## Calculated shear modulus, longitudinal speed of sound, elastic constant C44 and density of crystals of space group P4/mmm

The table below lists the shear modulus, longitudinal speed of sound, elastic constant C44 and density of 12 crystals of space group P4/mmm. All values were calculated with PET-OMat-S in UPET.

```
crystal,shear modulus (GPa),longitudinal speed of sound (km/s),C44 (GPa),density (g/cm³)
InPt5Pb,47,3.577,50,16.5
Ta4Co4NiRu,59,4.649,74,13.3
MgNbPt2,85,4.564,109,13.0
Fe5Co2PdPt2,78,4.985,105,11.4
TiGaRu2,89,5.851,93,9.4
In2Co,43,4.245,34,8.1
ZrHfSiC,68,5.491,42,8.0
MnAlInNi,58,5.012,78,7.4
ZrTi3Nb2N6,128,8.106,92,6.6
MnCrTe2,27,3.703,19,6.4
NaLaSbI,18,3.482,10,4.8
Ca2TiNiO6,86,7.746,76,4.2
```

The highest elastic constant C44 in the table belongs to MgNbPt2 (109 GPa), and the lowest belongs to NaLaSbI (10 GPa). In most cases, a higher elastic constant C44 goes together with a higher shear modulus. Compare MgNbPt2 and ZrTi3Nb2N6: the elastic constant C44 is higher for MgNbPt2 (109 GPa as opposed to 92 GPa), yet the shear modulus of MgNbPt2 is lower, at 85 GPa against 128 GPa. Taking the 3 crystals that contain platinum as one group, their mean elastic constant C44 is 88 GPa. The remaining crystals have a mean of 58 GPa.